This screening covers 17 point defects in crystals that contain germanium. For each crystal, the change in volume per atom and substitution energy were computed at the r2SCAN+D3(BJ) level using the unnamed code.

| crystal | crystal structure | defect | change in volume (%) | substitution energy (eV) |
|---|---|---|---|---|
| GeBiTe3 | P-31m | Sn-doped, cell of 30 atoms | -1.79 | 0.2 |
| ZrGeTe4 | Cmc2_1 | Sb-doped, cell of 36 atoms | -0.73 | 1.0 |
| MgGeP2 | I-42d | Ag-doped, cell of 40 atoms | -0.50 | 2.3 |
| SiGeSn2O8 | Imm2 | In-doped, cell of 48 atoms | 0.76 | 2.5 |
| Hf3Ge3N8 | Imm2 | O-doped, cell of 28 atoms | 0.37 | -2.3 |
| GeSe2 | I-42d | Si-doped, cell of 48 atoms | -0.31 | -0.6 |
| GeO2 | rutile | Cu-doped, cell of 24 atoms | 0.73 | 5.5 |
| Si2GeN4 | Imma | O-doped, cell of 28 atoms | 1.05 | -0.4 |
| BaMgAgGe2 | I-4m2 | Zn-doped, cell of 45 atoms | 0.09 | 0.7 |
| Ge3N4 | P31c | B-doped, cell of 28 atoms | -4.04 | 0.8 |
| ZnGeAs2 | I-42d | Si-doped, cell of 40 atoms | -0.48 | -0.2 |
| Ti2SiGe | Pmmm | Ga-doped, −1.2% biaxial strain in the (100) plane, cell of 32 atoms | 0.22 | 0.1 |
| Si4GeC3 | P-43m | Ga-doped, cell of 64 atoms | 0.34 | 1.0 |
| GeN2 | Pa-3 | B-doped, cell of 24 atoms | 3.06 | 2.0 |
| Ge | diamond | Ru-doped, cell of 54 atoms | -0.37 | 1.3 |
| Ge3Sn | Pmn2_1 | Al-doped, cell of 32 atoms | -1.49 | -0.1 |
| Cu2GeSe2S | Cmc2_1 | P-doped, cell of 36 atoms | -0.24 | 0.4 |

The change in volume per atom of B-doped GeN2 is the largest in this set, at 3.06 %. At the other end, B-doped Ge3N4 has a change in volume per atom of -4.04 %. No clear trend links the substitution energy to the change in volume per atom here.

Each defect is neutral. The energies are computed with the pure elements as the source and sink of exchanged atoms.